### Maximum shift of a host atom and outward shift of the neighbours of point defects in crystals that contain antimony

Each row holds one of 13 point defects in crystals that contain antimony, with its maximum shift of a host atom and outward shift of the neighbours as calculated by PBE+D3(BJ) in VASP.

```
crystal      crystal structure                                                                                     defect  max. shift of a host atom (Å)  mean outward shift of neighbours (Å)
Sb2Te3                    R-3m  Sb-on-Te antisite (6-fold site), +2% biaxial strain in the (0001) plane, cell of 35 atoms                          0.072                                 -0.07
Bi3Sb3Te8Se                 Cm                                          Sb-on-Bi antisite (site 2 of 3), cell of 30 atoms                          0.074                                 -0.05
Bi3SbTe6                   R3m                                          Sb-on-Bi antisite (site 3 of 3), cell of 30 atoms                          0.078                                 -0.06
Bi2Sb2Te3S3                R3m                                                  S vacancy (site 3 of 3), cell of 29 atoms                          0.153                                 -0.15
BiSb3Te5Se                  Cm                                          Te-on-Sb antisite (site 2 of 3), cell of 30 atoms                          0.161                                  0.03
Cd2AuSbTe5                P3m1                                                        Te-on-Sb antisite, cell of 36 atoms                          0.201                                  0.05
BiSb3Te6                    Cm                                         Bi-on-Te antisite (next to 2 Sb), cell of 30 atoms                          0.253                                 -0.02
Sb2Te2Se                  R-3m                Se-on-Sb antisite, +2% biaxial strain in the (0001) plane, cell of 35 atoms                          0.268                                  0.04
Sb4SeS5                     Cm                                          Se-on-Sb antisite (site 2 of 4), cell of 30 atoms                          0.321                                  0.03
Sb4S4I3Br                   Pm                                            I-on-S antisite (site 3 of 4), cell of 24 atoms                          0.434                                  0.22
Bi2Sb2Te5S                C2/m                                                         S-on-Sb antisite, cell of 30 atoms                          0.478                                  0.13
BiSb5Te5S4                  Cm                                                 Sb vacancy (site 4 of 5), cell of 29 atoms                          0.655                                  0.03
SbOF                      Pnma                                                               Sb vacancy, cell of 23 atoms                          1.027                                  0.27
```

The maximum shift of a host atom ranges from 0.072 Å for the Sb-on-Te antisite in Sb2Te3 to 1.027 Å for the Sb vacancy in SbOF. Crystals with a larger outward shift of the neighbours mostly have a larger maximum shift of a host atom as well. The Te-on-Sb antisite in Cd2AuSbTe5 and the Se-on-Sb antisite in Sb4SeS5 run against this tendency: the Te-on-Sb antisite in Cd2AuSbTe5 has the larger outward shift of the neighbours (0.05 Å against 0.03 Å), yet its maximum shift of a host atom is smaller (0.201 Å against 0.321 Å). A further exception involves the Sb-on-Bi antisite in Bi3Sb3Te8Se and the S vacancy in Bi2Sb2Te3S3. The Sb-on-Bi antisite in Bi3Sb3Te8Se has the larger outward shift of the neighbours (-0.05 Å against -0.15 Å), but its maximum shift of a host atom is smaller (0.074 Å against 0.153 Å). The 10 crystals that contain tellurium have a mean maximum shift of a host atom of 0.239 Å. The others average 0.594 Å.